# Calculated effective electron mass, effective hole mass and mean nearest-neighbour distance for crystals of space group Amm2

For 7 crystals of space group Amm2, the effective electron mass, effective hole mass and mean nearest-neighbour distance were calculated with r2SCAN+D3(BJ), using the unnamed plane-wave code, and are listed in the table. The mean atomic mass in the table follows from the chemical formula alone.

```json
[
  {"crystal": "Zn3CdS2O2", "electron mass (mₑ)": 0.19, "mean atomic mass (u)": 50.58, "hole mass (mₑ)": 0.47, "mean nearest-neighbour distance (Å)": 2.0774},
  {"crystal": "NaYZr2O6", "electron mass (mₑ)": 0.51, "mean atomic mass (u)": 39.03, "hole mass (mₑ)": 1.69, "mean nearest-neighbour distance (Å)": 2.0811},
  {"crystal": "Zn3CdO4", "electron mass (mₑ)": 0.16, "mean atomic mass (u)": 46.57, "hole mass (mₑ)": 0.41, "mean nearest-neighbour distance (Å)": 1.9737},
  {"crystal": "AlB5P3N3", "electron mass (mₑ)": 0.26, "mean atomic mass (u)": 18.00, "hole mass (mₑ)": 0.24, "mean nearest-neighbour distance (Å)": 1.6108},
  {"crystal": "BaSrZn2S2O2", "electron mass (mₑ)": 0.43, "mean atomic mass (u)": 56.48, "hole mass (mₑ)": 0.71, "mean nearest-neighbour distance (Å)": 2.2508},
  {"crystal": "GaB5P3N3", "electron mass (mₑ)": 0.22, "mean atomic mass (u)": 21.56, "hole mass (mₑ)": 0.22, "mean nearest-neighbour distance (Å)": 1.6150},
  {"crystal": "InB5P3N3", "electron mass (mₑ)": 0.17, "mean atomic mass (u)": 25.32, "hole mass (mₑ)": 0.19, "mean nearest-neighbour distance (Å)": 1.6411}
]
```

The mean nearest-neighbour distance ranges from 1.6108 Å for AlB5P3N3 to 2.2508 Å for BaSrZn2S2O2. On the whole, the mean atomic mass and the mean nearest-neighbour distance rise together: a higher mean atomic mass mostly goes with a larger mean nearest-neighbour distance. One exception is Zn3CdS2O2. Its mean atomic mass of 50.58 u is higher than the 39.03 u of NaYZr2O6, but its mean nearest-neighbour distance, 2.0774 Å, is smaller than that of NaYZr2O6, 2.0811 Å. In the series AlB5P3N3 1.6108 Å, GaB5P3N3 1.6150 Å, InB5P3N3 1.6411 Å, only one element changes, moving down its group, and the mean nearest-neighbour distance rises at each step.